**Table of electron affinity, minimum direct gap and ionisation energy for films that contain silver**

The table below gives the electron affinity, minimum direct gap and ionisation energy of 16 films that contain silver, calculated with PBE in CP2K 2026.2. The structures were not relaxed in these calculations but had been relaxed with PBEsol before.

| crystal | crystal structure | film | electron affinity (eV) | minimum direct gap (eV) | ionisation energy (eV) |
|---|---|---|---|---|---|
| Ag2O3(010) | Fdd2 | 6.4 Å | 6.75 | 0.275 | 6.893 |
| AgP2(001) | P2_1/c | 14.2 Å | 4.96 | 0.397 | 5.231 |
| GaAgO2(11-20) | P3m1 | 9.4 Å | 5.61 | 0.424 | 5.939 |
| CuAgSnSe3(010) | Cm | 4.1 Å | 4.47 | 0.622 | 5.084 |
| TiAg4S4(100) | I-42m | 8.8 Å | 4.75 | 0.675 | 5.323 |
| YAgTe2(100) | P-42_1m | 17.3 Å | 4.50 | 0.676 | 5.180 |
| AlAgS2(11-20) | P3m1 | 5.2 Å | 4.66 | 1.136 | 5.531 |
| KY2AgO4(010) | C2/m | 5.1 Å | 2.02 | 1.234 | 3.235 |
| Ag2GeS3(010) | Cmc2_1 | 6.9 Å | 4.46 | 1.298 | 5.756 |
| AgBiS2(11-20) | R-3m | 4.0 Å | 3.36 | 1.447 | 4.719 |
| ScAgS2(11-20) | R3m | 7.4 Å | 3.99 | 1.699 | 5.688 |
| BaTiAg2Se4(010) | I222 | 3.7 Å | 4.15 | 1.729 | 5.617 |
| Hf2AgN3(11-20) | R-3m | 9.8 Å | 2.63 | 1.786 | 4.414 |
| Ag2CO3(001) | P2_1/m | 4.9 Å | 4.32 | 1.949 | 5.824 |
| Ag2S(100) | Cmcm | 4.6 Å | 3.55 | 2.157 | 5.611 |
| Na3Ag2Cl5(010) | Immm | 5.5 Å | 2.98 | 2.344 | 5.328 |

At 2.344 eV, the minimum direct gap of Na3Ag2Cl5(010) is the largest in the table. That of Ag2O3(010), at 0.275 eV, is the smallest. Crystals with a larger minimum direct gap tend, on the whole, to have a smaller electron affinity. An exception can be seen in Ag2CO3(001), whose minimum direct gap (1.949 eV) is larger than that of KY2AgO4(010) (1.234 eV), while its electron affinity (4.32 eV) is larger than that of KY2AgO4(010) (2.02 eV).